**Crystals that contain molybdenum and their calculated density, mean nearest-neighbour distance and formation energy**

For 8 crystals that contain molybdenum, the density, mean nearest-neighbour distance and formation energy listed in the table are results of calculations carried out with Quantum ESPRESSO at the PBEsol level. Mean atomic masses are included for reference and follow from the formulas rather than from any calculation.

```
crystal  structure  density (g/cm³)  mean nearest-neighbour distance (Å)  formation energy (eV/atom)  mean atomic mass (u)
TiRu6Mo     P4/mmm             11.3                                 2.68                       −0.09                    94
CoMo3        Pm-3n             10.2                                 2.48                        0.06                    87
NbMo3        Fm-3m             10.0                                 2.74                       −0.09                    95
NbCo2Mo       P4mm              9.6                                 2.49                        0.07                    77
W2MoSi6       C222              8.8                                 2.56                       −0.45                    70
NbMoCN          Pm              8.6                                 2.17                       −0.62                    54
AlCo2Mo       Cmmm              8.3                                 2.53                       −0.15                    60
WMoO5         Cmmm              4.9                                 1.86                       −1.90                    51
```

The highest formation energy in the set belongs to NbCo2Mo (0.07 eV/atom), and the lowest to WMoO5 (−1.90 eV/atom). Taken together, the entries show the mean atomic mass growing with the formation energy in most cases, so that a higher formation energy mostly goes with a higher mean atomic mass. A counterexample is provided by NbCo2Mo, whose formation energy is higher than that of NbMo3 (0.07 eV/atom against −0.09 eV/atom) while its mean atomic mass is lower (77 u against 95 u). Averaged over the 3 crystals that contain cobalt, the formation energy is −0.01 eV/atom, while the other crystals average −0.63 eV/atom.